### Calculated transverse speed of sound and mean nearest-neighbour distance for crystals that contain silver

Here are 9 crystals that contain silver with their transverse speed of sound and mean nearest-neighbour distance. These values come from SOGGA calculations run in VASP 6.6.1.

| crystal | transverse speed of sound (km/s) | mean nearest-neighbour distance (Å) |
|---|---|---|
| CuAgSi4P6 (Cm) | 3.609 | 2.2387 |
| AgSi2P3 (Cm) | 3.250 | 2.2540 |
| Mg2GaAgSe4 (I-42m) | 1.855 | 2.4711 |
| GaAgSe2 (I-42d) | 1.738 | 2.4600 |
| InAgSe2 (I-42d) | 1.543 | 2.5958 |
| AgInTe2 (I-42d) | 1.539 | 2.7487 |
| InAgTeSe (I2_12_12_1) | 1.512 | 2.6427 |
| NaGa2AgSe4 (I-4) | 1.473 | 2.4779 |
| CaMgGaAgSe4 (I-4) | 1.357 | 2.5075 |

In this set, AgInTe2 has the largest mean nearest-neighbour distance, 2.7487 Å, and CuAgSi4P6 the smallest, 2.2387 Å. As a rough rule, crystals with a larger mean nearest-neighbour distance here tend to have a lower transverse speed of sound, though not in every case. AgInTe2 and CaMgGaAgSe4 go against the trend. The mean nearest-neighbour distance is larger for AgInTe2 (2.7487 Å versus 2.5075 Å), but the transverse speed of sound of AgInTe2 (1.539 km/s) is higher than that of CaMgGaAgSe4 (1.357 km/s). Likewise, InAgSe2 does not follow the pattern when compared with NaGa2AgSe4. Its mean nearest-neighbour distance is larger, at 2.5958 Å against 2.4779 Å, while its transverse speed of sound, at 1.543 km/s, is higher than that of NaGa2AgSe4, which is 1.473 km/s.